What follows is a table of 12 point defects in crystals that contain vanadium. The change in volume per atom and distance to the site's neighbours given for each were calculated in VASP with r2SCAN.

| crystal | crystal structure | defect | change in volume (%) | mean distance to neighbours (Å) |
|---|---|---|---|---|
| V3Sn | Pm-3n | 12.5% Pb | 0.5 | 2.7980 |
| Nb2VCN2 | P-6m2 | Bi-doped, cell of 24 atoms | 6.0 | 2.3707 |
| V2Mn2O7 | C2/m | 25% Ti | -0.1 | 1.8494 |
| ZrTiVN3 | P3m1 | 8.33% C | 0.6 | 2.1210 |
| HfTiVN3 | P3m1 | 8.33% O | 0.5 | 2.2811 |
| V3Cr | Fm-3m | Zr-doped, cell of 32 atoms | 2.0 | 2.6550 |
| VO2 | Pnma | Bi-doped, cell of 24 atoms | 11.1 | 2.3384 |
| VCr | CsCl type | Pt-doped, cell of 32 atoms | 1.0 | 2.5795 |
| TiVCN | R3m | 25% Sn | 4.3 | 2.1789 |
| V3Si | Pm-3n | 16.7% Cr | -2.4 | 2.6950 |
| Ta2VC3 | I4/mmm | 25% Sc | 0.6 | 2.2176 |
| VWN2 | Pmm2 | 12.5% Sn | 1.7 | 2.2698 |

Between the change in volume per atom and the distance to the site's neighbours no clear relation can be seen in this table. Of all the crystals in the table, Bi-doped VO2 has the largest change in volume per atom, 11.1 %, and V3Si with 16.7% Cr the smallest, -2.4 %.